PET-OMat-S calculations in UPET supplied the elastic constant C11 and longitudinal speed of sound of the 16 crystals that contain vanadium in the following table. The mean atomic mass is not a calculated result. It follows directly from the chemical formula.

```
crystal,structure,C11 (GPa),mean atomic mass (u),longitudinal speed of sound (km/s)
Ti2Ta2VN5,I4mm,483.2,57.9,6.92
Mg4VN4,P-43m,238.6,22.7,8.65
KVSe2,R3m,53.0,62.0,3.80
Zr2VCN2,P3m1,428.9,45.6,8.05
Ta4V6SiSn,P-3m1,259.3,98.0,5.12
V3Al2N,P4_132,319.4,36.8,8.22
VAlCoCu,P4mm,205.5,50.1,5.98
VCr3Te6,R-3,85.8,97.3,3.68
VC,rock salt,595.5,31.5,9.83
VFeSb,half-Heusler,280.8,76.2,5.44
TaVO4,P-42_1m,277.6,49.3,6.76
VMnAs2,P-3m1,132.6,63.9,5.16
VPtSi,P-62m,292.4,91.4,5.22
TaVC2,R-3m,522.3,64.0,7.11
VNi2RuSi8,P4/mmm,233.0,41.2,6.93
VCo6Ge6,P6/mmm,275.2,64.6,5.96
```

Of the crystals in the table, VC has the highest longitudinal speed of sound, at 9.83 km/s, and VCr3Te6 the lowest, at 3.68 km/s. The longitudinal speed of sound and the mean atomic mass broadly run against each other: crystals whose longitudinal speed of sound is higher mostly have a lower mean atomic mass. An exception is VFeSb: its longitudinal speed of sound is higher than that of KVSe2 (5.44 km/s against 3.80 km/s), yet its mean atomic mass is higher (76.2 u against 62.0 u). Averaged over the 3 crystals that contain carbon, the longitudinal speed of sound is 8.33 km/s, against 5.99 km/s for the others.